### Band gaps of crystals of space group P2_1/c

Here we turn to 11 crystals of space group P2_1/c. Their band gaps, as calculated with GLLB-SC in GPAW, are listed in the table that follows. The geometries entering these calculations come from a prior relaxation with r2SCAN. The mean atomic mass listed in the table follows from the formula of each crystal and does not depend on the calculations.

```
crystal   band gap (eV)  mean atomic mass (u)
LiBO2               9.8                  12.4
K6Si2O7             7.9                  26.9
ZrO2                6.7                  41.1
NaCO2               5.7                  16.7
SnSiO4              4.5                  35.1
NbSbO4              3.7                  46.4
TaNO                3.6                  70.3
Ba2Sb2O5            3.2                  66.5
BaSnS2              3.0                  80.0
BaPbS2              2.9                 102.2
KAuCl4              2.7                  63.0
```

The band gap ranges from 2.7 eV for KAuCl4 up to 9.8 eV for LiBO2. In most cases, a crystal with a larger band gap has a lower mean atomic mass, though this should be read as a tendency rather than a strict rule. Looking closely, TaNO and KAuCl4 do not fit the pattern. The band gap is 3.6 eV for TaNO and 2.7 eV for KAuCl4, while the mean atomic mass is 70.3 u for TaNO and 63.0 u for KAuCl4, so the mean atomic mass of TaNO is higher. Averaging over the 8 crystals that contain oxygen, we obtain a band gap of 5.6 eV, whereas the rest of the table gives 2.9 eV.